# Crystals of space group P-3m1: density and mean nearest-neighbour distance

The following table holds calculated density and mean nearest-neighbour distance for 10 crystals of space group P-3m1. GPAW 26.7.0 was used with LDA for all of them.

```
crystal,density (g/cm³),mean nearest-neighbour distance (Å)
HC,1.8,1.12
TiSnS4,4.2,2.47
Zn2Ga2S5,4.8,2.41
Na2PtC2,5.1,1.93
HfTi3AlN3,7.1,2.18
CdPb2Te3,8.4,3.07
ZnPb2Te3,8.4,3.00
Bi2SbTe3,8.4,3.13
HgPb2Te3,9.2,3.09
HgPtSi2,10.3,2.52
```

Crystals with a larger mean nearest-neighbour distance mostly have a higher density as well. The tendency does not hold for Bi2SbTe3 and HgPtSi2. The mean nearest-neighbour distance of Bi2SbTe3 is 3.13 Å, that of HgPtSi2 is 2.52 Å. The density of Bi2SbTe3 is 8.4 g/cm³, that of HgPtSi2 is 10.3 g/cm³, so it is lower for Bi2SbTe3.